Calculated lattice parameter b and volume per atom of crystals of space group P2/m that contain ruthenium

Below are 12 crystals of space group P2/m that contain ruthenium. Their lattice parameter b and volume per atom were calculated with PBEsol. The program was Quantum ESPRESSO 7.5. Note the difference between the columns. The mean atomic mass follows from the formula, not from the calculations.

```
crystal      mean atomic mass (u)  b (Å)  volume per atom (Å³)
CoNiRu2                        80  4.230                  12.3
TiNi2RuSi8                     41  3.769                  14.1
ZrHfRu2N4                      66  3.279                  10.3
Zr6HfRuN8                      59  3.214                  11.5
ZrHfTiRuN4                     59  3.189                  10.5
Ti3Ta2Ru5                     101  3.087                  14.7
Ti3Nb2Ru5                      83  3.064                  14.6
TaNbRu2                       119  3.057                  15.5
Al5Ni2Ru3                      56  3.019                  12.6
Al5Ni2CuRu2                    52  3.013                  12.5
CrRuB8                         24  2.959                   7.7
NiIrRu2                       113  2.653                  12.9
```

No crystal in the table has a lattice parameter b above that of CoNiRu2, which is 4.230 Å. No crystal has one below that of NiIrRu2, which is 2.653 Å. Compare the lattice parameter b with the volume per atom. No clear pattern appears.